### Table of outward shift of the neighbours and defect formation energy for point defects in crystals that contain silver

Entries: 16 point defects in crystals that contain silver. For each, outward shift of the neighbours and defect formation energy as calculated with r2SCAN (unnamed code).

| crystal | crystal structure | defect | mean outward shift of neighbours (Å) | defect formation energy (eV) |
|---|---|---|---|---|
| AgMo3 | P2/m | Ag-on-Mo antisite (14-fold site), cell of 24 atoms | 0.01 | -0.60 |
| Ag5Pb2O6 | P-31m | Pb-on-Ag antisite (3-fold site), cell of 26 atoms | -0.08 | -0.44 |
| Nb3Ag | P2/m | Ag-on-Nb antisite (site 1 of 2), cell of 32 atoms | 0.02 | 0.27 |
| AgAu7 | Fm-3m | Ag vacancy, cell of 31 atoms | -0.05 | 0.63 |
| Ag3Au | I4/mmm | Ag vacancy (site 2 of 2), cell of 31 atoms | -0.04 | 0.79 |
| Ca2In8Ag | P4/mmm | In vacancy (site 2 of 3), cell of 32 atoms | -0.06 | 0.87 |
| Ag | fcc | Ag vacancy, cell of 26 atoms | -0.03 | 0.95 |
| AlAgTe2 | R-3m | Te vacancy, cell of 51 atoms | 0.18 | 1.00 |
| GaAgO2 | P3m1 | Ag vacancy, cell of 35 atoms | -0.04 | 1.13 |
| AgSnBi | R-3m | Sn vacancy, cell of 23 atoms | -0.17 | 1.27 |
| Ag2GeO3 | Pmmn | Ag vacancy, cell of 23 atoms | 0.12 | 1.34 |
| In2CuAgTe2Se2 | C2 | In-on-Te antisite, cell of 32 atoms | -0.07 | 1.62 |
| AgReO4 | I4_1/a | Ag vacancy, cell of 47 atoms | 0.07 | 1.87 |
| Ga2Ag2Te3S | C2 | Ga vacancy, cell of 31 atoms | -0.15 | 2.96 |
| BaAgBi | P6_3/mmc | Ba vacancy, cell of 23 atoms | -0.03 | 4.14 |
| CsAgF3 | I4/mcm | Cs vacancy, cell of 29 atoms | 0.03 | 5.48 |

Outward shift of the neighbours versus defect formation energy: no discernible pattern. Of all entries, the Cs vacancy in CsAgF3 has the highest defect formation energy and the Ag-on-Mo antisite in AgMo3 the lowest (5.48 eV and -0.60 eV).